Each of the 12 point defects in crystals that contain nitrogen in the table was calculated with PBEsol in VASP 6.6.1, and the table gives the resulting density of states near the Fermi level, distance to the site's neighbours and change in volume per atom.

```
crystal     crystal structure                      defect  DOS within 0.4 eV of the Fermi level (states/eV per atom)  mean distance to neighbours (Å)  change in volume (%)
HfNb2Mo3N6              P-6m2                     4.17% C                                                        0.4                            2.167                   0.0
Ti2CN                    R-3m                    12.5% Mo                                                        0.3                            2.144                   0.5
AlGaAsN                  P3m1                      25% Ge                                                        0.2                            1.942                   1.1
Ti6C5N                  P-3m1                    4.17% Hf                                                        0.2                            2.205                   1.1
WMoN2                    P3m1                     4.17% S                                                        0.4                            2.314                   1.8
HfTi3N2                  Amm2                    8.33% Sn                                                        0.5                            2.356                   2.3
NbMoN2                   Pmm2                    12.5% Sb                                                        0.4                            2.354                   2.6
MoN                  P6_3/mmc  Ce-doped, cell of 32 atoms                                                        0.4                            2.340                   2.9
Ti3InN4                 Pm-3m   S-doped, cell of 32 atoms                                                        0.4                            2.434                   3.6
YSc2N3                  P-3m1  Se-doped, cell of 24 atoms                                                        0.1                            2.479                   5.3
HfTi2CN2               I4/mmm  Se-doped, cell of 30 atoms                                                        0.4                            2.442                   5.6
ZrHf4N5                I4/mmm                      25% Sn                                                        0.3                            2.632                  12.3
```

In distance to the site's neighbours, the table spans from AlGaAsN with 25% Ge, at 1.942 Å, up to ZrHf4N5 with 25% Sn, at 2.632 Å. As a rule, though not without exceptions, the distance to the site's neighbours is larger for crystals whose change in volume per atom is larger. The comparison of AlGaAsN with 25% Ge with HfNb2Mo3N6 with 4.17% C runs against the tendency: the change in volume per atom of AlGaAsN with 25% Ge is larger (1.1 % against 0.0 %), whereas its distance to the site's neighbours is smaller (1.942 Å against 2.167 Å).